Here we look at 16 films that contain bismuth. For each one, the ionisation energy, mean nearest-neighbour distance, surface energy and minimum direct gap were calculated with PBEsol, using Quantum ESPRESSO.

\begin{tabular}{lrrrrrr}
\hline
crystal & crystal structure & film & ionisation energy (eV) & mean nearest-neighbour distance (Å) & surface energy (J/m²) & minimum direct gap (eV) \\
\hline
Na6BiSb(11-20) & P-6m2 & 10.7 Å & 3.449 & 3.084 & 0.36 & 0.3 \\
Bi2TeO2(101) & I4/mmm & 7.6 Å & 4.144 & 2.362 & 0.52 & 1.1 \\
SrMg2Bi2(11-20) & P-3m1 & 7.2 Å & 4.165 & 2.977 & 0.61 & 0.4 \\
GaInBiSb(11-20) & R3m & 9.1 Å & 4.363 & 2.731 & 0.36 & 0.5 \\
GaInBi2(11-20) & P3m1 & 4.6 Å & 4.628 & 2.746 & 0.28 & 1.1 \\
AgBiO2(010) & C2/m & 7.1 Å & 4.941 & 2.055 & 0.29 & 1.7 \\
Bi2SeO2(101) & I4/mmm & 3.7 Å & 5.144 & 2.282 & 0.43 & 2.0 \\
Bi2SO2(101) & I4/mmm & 3.6 Å & 5.207 & 2.264 & 0.39 & 2.2 \\
GaBiO3(11-20) & R3c & 5.5 Å & 5.212 & 1.944 & 0.77 & 2.5 \\
Ba2TaBiO6(010) & C2/m & 6.0 Å & 5.320 & 2.100 & 0.57 & 3.0 \\
AuBiO3(010) & Ama2 & 6.6 Å & 5.463 & 2.008 & 0.67 & 1.6 \\
Sc2BiBrO4(101) & P4/mmm & 10.8 Å & 5.604 & 2.117 & 0.51 & 2.7 \\
BiSeCl(001) & Pnma & 7.5 Å & 5.967 & 2.770 & 0.10 & 1.9 \\
SrBi2O6(11-20) & P-31m & 5.6 Å & 7.107 & 2.087 & 0.93 & 0.9 \\
BiVO4(001) & I4\_1/a & 11.6 Å & 7.224 & 1.818 & 0.44 & 2.2 \\
LiBiO3(11-20) & R-3c & 10.8 Å & 7.333 & 1.953 & 1.15 & 0.2 \\
\hline
\end{tabular}

The ionisation energy ranges from 3.449 eV for Na6BiSb(11-20) up to 7.333 eV for LiBiO3(11-20). In most cases, a crystal whose ionisation energy is higher has a smaller mean nearest-neighbour distance. Compared with AgBiO2(010), BiSeCl(001) has the higher ionisation energy (5.967 eV against 4.941 eV), yet its mean nearest-neighbour distance of 2.770 Å is larger than the 2.055 Å of AgBiO2(010). The ionisation energy of Bi2TeO2(101) is 4.144 eV, very close to the 4.165 eV of SrMg2Bi2(11-20). Their mean nearest-neighbour distance, on the other hand, is quite different, at 2.362 Å and 2.977 Å. The mean ionisation energy is 5.700 eV for the 11 crystals that contain oxygen, and 4.514 eV for those that do not.